## Results for crystals of space group P-4m2: density and lattice parameter a

The table below lists the density and lattice parameter a of 9 crystals of space group P-4m2, calculated with revPBE in the unnamed code. The mean atomic mass column is taken from the formula rather than from the calculations.

| crystal | density (g/cm³) | mean atomic mass (u) | a (Å) |
|---|---|---|---|
| In2SbP | 5.0 | 95.59 | 4.484 |
| In2AsP | 4.9 | 83.88 | 4.327 |
| Sc2Pd3Ru3C2 | 8.6 | 73.64 | 4.130 |
| In2PN | 5.4 | 68.66 | 3.921 |
| Sc2Cu3Ru3C2 | 7.6 | 60.78 | 4.066 |
| Sc2Co3Ru3C2 | 7.9 | 59.39 | 3.975 |
| Sc2Ni3Ru3C2 | 7.7 | 59.32 | 3.992 |
| Si3Sn | 3.5 | 50.74 | 4.082 |
| Zr3HfO8 | 6.8 | 48.35 | 3.634 |

Crystals with a larger lattice parameter a generally have a higher mean atomic mass as well, although the trend is not without exceptions. Si3Sn and In2PN go against this tendency. Si3Sn has the larger lattice parameter a (4.082 Å against 3.921 Å), yet its mean atomic mass is lower (50.74 u against 68.66 u).